Computed ionisation energy, minimum direct gap and electron affinity of films that contain tellurium

This log entry collects the ionisation energy, minimum direct gap and electron affinity of 9 films that contain tellurium, calculated at the optB88-vdW level in SIESTA 5.4.2. For the structures, a prior PBEsol relaxation was used.

| crystal | crystal structure | film | ionisation energy (eV) | minimum direct gap (eV) | electron affinity (eV) |
|---|---|---|---|---|---|
| LiBiTeSe(100) | Pmn2_1 | 8.9 Å | 5.02 | 0.6 | 4.4 |
| GeTe(11-20) | R3m | 6.2 Å | 4.81 | 0.7 | 4.3 |
| Bi3SbTe5Se(010) | Cm | 8.6 Å | 4.88 | 0.7 | 4.3 |
| Sc2GeTe2Se2(100) | Imm2 | 5.6 Å | 4.70 | 1.1 | 4.1 |
| MgZnHg3Te5(100) | Imm2 | 6.8 Å | 5.14 | 1.3 | 3.9 |
| Sn2TeS(11-20) | R-3m | 4.3 Å | 4.84 | 1.4 | 3.7 |
| TlBiTeSe(11-20) | R3m | 4.4 Å | 4.87 | 1.3 | 3.6 |
| Zn4CdTe2Se3(11-20) | R3m | 6.2 Å | 5.54 | 2.0 | 3.6 |
| MgCdTe2(110) | I-42d | 6.9 Å | 5.60 | 2.1 | 3.5 |

- LiBiTeSe(100) has the largest electron affinity of the set, 4.4 eV, while the smallest electron affinity is that of MgCdTe2(110), 3.5 eV.
- Set side by side, electron affinity and minimum direct gap mostly run against each other, a larger electron affinity going with a smaller minimum direct gap.
- Compared with TlBiTeSe(11-20), Sn2TeS(11-20) has a larger electron affinity, 3.7 eV against 3.6 eV, and nevertheless a larger minimum direct gap, 1.4 eV against 1.3 eV.